Calculated electron affinity and minimum direct gap of films with (110) faces

Here we give the electron affinity and minimum direct gap of 13 films with (110) faces. The values come from revTPSS calculations in VASP 6.6.1. The structures used here come from an earlier relaxation with PBEsol.

| crystal | crystal structure | film | electron affinity (eV) | minimum direct gap (eV) |
|---|---|---|---|---|
| TiSnS4(110) | Imma | 5.0 Å | 5.174 | 0.9 |
| InN(110) | zinc blende | 10.6 Å | 4.744 | 0.5 |
| HgTe(110) | – | 12 Å, Te at the surface | 4.312 | 0.5 |
| GaAs(110) | zinc blende | 8.0 Å | 4.007 | 1.4 |
| Si(110) | diamond | 15.4 Å, H-capped | 3.888 | 0.8 |
| CdTe(110) | zinc blende | 13.8 Å | 3.799 | 1.5 |
| In2SbAs(110) | – | 9 Å, Sb at the surface | 3.793 | 0.8 |
| ZnSe(110) | – | 10 Å, Se at the surface | 3.648 | 2.1 |
| InAlN2(110) | P4/mmm | 6.6 Å | 3.300 | 1.5 |
| SiGe(110) | zinc blende | 5.9 Å, H-capped | 3.255 | 1.5 |
| CsKSe(110) | half-Heusler | 11.3 Å | 1.261 | 2.1 |
| NaSi2N3(110) | Cmc2_1 | 9.5 Å | 1.216 | 3.4 |
| CsCl(110) | CsCl type | 11.5 Å | 0.730 | 4.7 |

In most cases, a crystal with a larger electron affinity has a smaller minimum direct gap. This is a tendency, not a law. Among the departures from this tendency is GaAs(110). Its electron affinity of 4.007 eV exceeds the 3.793 eV of In2SbAs(110), whereas its minimum direct gap (1.4 eV) is larger than the 0.8 eV found for In2SbAs(110).